# Exercise: effective electron mass and band gap for a set of crystals of four elements

For this exercise, the effective electron mass and band gap of 10 crystals of four elements were calculated with optB86b-vdW, using VASP, and collected in the table below. Before these calculations, the crystal structures had been relaxed with PBEsol. The mean atomic mass needed no calculation of the kind described above, since it followed from the formula alone.

\begin{tabular}{lrrr}
\hline
crystal & electron mass (mₑ) & mean atomic mass (u) & band gap (eV) \\
\hline
Li4SiGeO6 (Cm) & 0.58 & 19 & 4.279 \\
BaSrZr2O6 (Amm2) & 0.53 & 50 & 3.319 \\
Ca3BPO3 (P6\_3/mmc) & 0.32 & 26 & 2.531 \\
Ba2ZrGeO6 (Amm2) & 0.36 & 53 & 2.193 \\
HfSi2GeO8 (Pm) & 0.60 & 36 & 2.013 \\
SiGeSeS3 (P1) & 0.71 & 46 & 1.910 \\
TaNbAg2O6 (R3) & 0.61 & 59 & 1.661 \\
KLuMgH6 (P3m1) & 0.48 & 27 & 1.568 \\
Mg2Cd2Te3Se (C2) & 0.13 & 92 & 1.424 \\
Ca4SbBr2N (I-4m2) & 0.42 & 57 & 1.370 \\
\hline
\end{tabular}

At one end of the range stood SiGeSeS3, with an effective electron mass of 0.71 mₑ, the largest effective electron mass in the table. At the other end stood Mg2Cd2Te3Se, with 0.13 mₑ. In this table, the effective electron mass and the mean atomic mass showed no clear relation to each other. Averaged over the 3 crystals that contain silicon, the effective electron mass was 0.63 mₑ. The remaining crystals averaged 0.41 mₑ.